The table below lists the mean nearest-neighbour distance and maximum atomic spin moment of 17 films with (010) faces, all calculated with PBEsol in the unnamed code.

| crystal | crystal structure | film | mean nearest-neighbour distance (Å) | max. spin moment of an atom (μB) |
|---|---|---|---|---|
| TiRuO4(010) | – | 13 Å, O at the surface | 1.9022 | 0.38 |
| RbCuBr3(010) | Pbcn | 18.3 Å | 2.6466 | 0.40 |
| Fe2Sb3P(010) | – | 13 Å, P at the surface | 2.3838 | 0.67 |
| MgVO3(010) | Cmcm | 10.1 Å | 1.8150 | 0.78 |
| HfVO4(010) | – | 13 Å, O at the surface | 1.9198 | 0.89 |
| Fe2Sb3As(010) | – | 13 Å, As at the surface | 2.4315 | 0.91 |
| Hf2V2SeO7(010) | – | 13 Å, Se at the surface | 1.9912 | 1.08 |
| Co3B(010) | Pnma | 9.8 Å | 1.9905 | 1.36 |
| CoNiRu(010) | P2_1/m | 3.8 Å | 2.3603 | 1.47 |
| NiWO4(010) | P2/c | 5.6 Å | 1.8075 | 1.53 |
| CrIn2TeO8(010) | Cmmm | 6.9 Å | 1.9569 | 1.67 |
| Fe2Ni3PdB3(010) | – | 8 Å, Pd at the surface | 2.0245 | 1.69 |
| MnFeP2(010) | Pmn2_1 | 10.4 Å | 2.2323 | 1.80 |
| Fe2CoNi3B3(010) | – | 8 Å, Co at the surface | 2.0252 | 1.89 |
| Fe2Ni(010) | Immm | 6.8 Å | 2.4281 | 2.81 |
| MnFe2Ni3B3(010) | – | 8 Å, Mn at the surface | 2.0273 | 3.15 |
| Na2MnCl4(010) | Pbam | 17.6 Å | 2.5530 | 4.29 |

Of all the crystals in the table, Na2MnCl4(010) has the largest maximum atomic spin moment, at 4.29 μB, and TiRuO4(010) the smallest maximum atomic spin moment, at 0.38 μB. In this table the mean nearest-neighbour distance and the maximum atomic spin moment show no clear relation to each other.

Although the mean nearest-neighbour distance is almost equal for Fe2Sb3As(010) (2.4315 Å) and Fe2Ni(010) (2.4281 Å), their maximum atomic spin moment differs clearly, 0.91 μB against 2.81 μB. The 3 crystals that contain manganese have a mean maximum atomic spin moment of 3.08 μB, while the rest average 1.25 μB.